### Mean nearest-neighbour distance and surface energy of films that contain germanium

Listed below are the mean nearest-neighbour distance and surface energy of 18 films that contain germanium, as calculated using PET-OMat-S and the UPET code.

```
crystal          crystal structure    film  mean nearest-neighbour distance (Å)  surface energy (J/m²)
ZrGeO4(100)                  I-4m2   3.9 Å                               1.8816                  0.653
W2MoSi4Ge2(001)                 C2   6.7 Å                               2.5520                  1.390
SiGe2C(11-20)                 P3m1   8.8 Å                               2.0808                  0.612
ZnRhIrGe(110)                F-43m   4.3 Å                               2.5800                  1.200
Pd2SiGe(100)                Pmn2_1   5.2 Å                               2.4343                  1.039
Hf3Ge2(100)                 P4/mbm   3.5 Å                               2.7709                  2.085
Fe3Ge(0001)               P6_3/mmc   8.3 Å                               2.5104                  1.574
Si2GeSnC2(010)                  Cm   3.5 Å                               1.9379                  0.805
GeSn2C(10-10)               P6_3mc  10.1 Å                               2.3381                  0.462
SiGeO4(100)                   P2_1   4.4 Å                               1.6587                  0.452
NiGe(100)                     Pnma   7.9 Å                               2.3746                  1.632
Sc2GeTe3Se(010)               Imm2   5.9 Å                               2.7187                  0.148
NiPd2IrGe2(001)              P-4m2   6.4 Å                               2.5762                  1.077
Ge2N2O(010)                 Cmc2_1  11.6 Å                               1.7902                  1.459
Sc5GeTe4(100)                 I4/m   9.1 Å                               2.7700                  0.672
Ge4Se5S3(100)                   C2   5.1 Å                               2.2950                  0.107
GeSnSb2(110)                 I-42d   5.7 Å                               2.7495                  0.088
BaGe2(110)                I4_1/amd   8.3 Å                               2.7780                  0.453
```

The largest mean nearest-neighbour distance in the table is that of BaGe2(110), at 2.7780 Å, whereas SiGeO4(100), at 1.6587 Å, has the smallest. Within this set, the surface energy does not vary in any consistent way with the mean nearest-neighbour distance. Comparable values of the mean nearest-neighbour distance (2.3381 Å for GeSn2C(10-10), 2.3746 Å for NiGe(100)) are accompanied by distinctly different values of the surface energy (0.462 J/m² and 1.632 J/m²).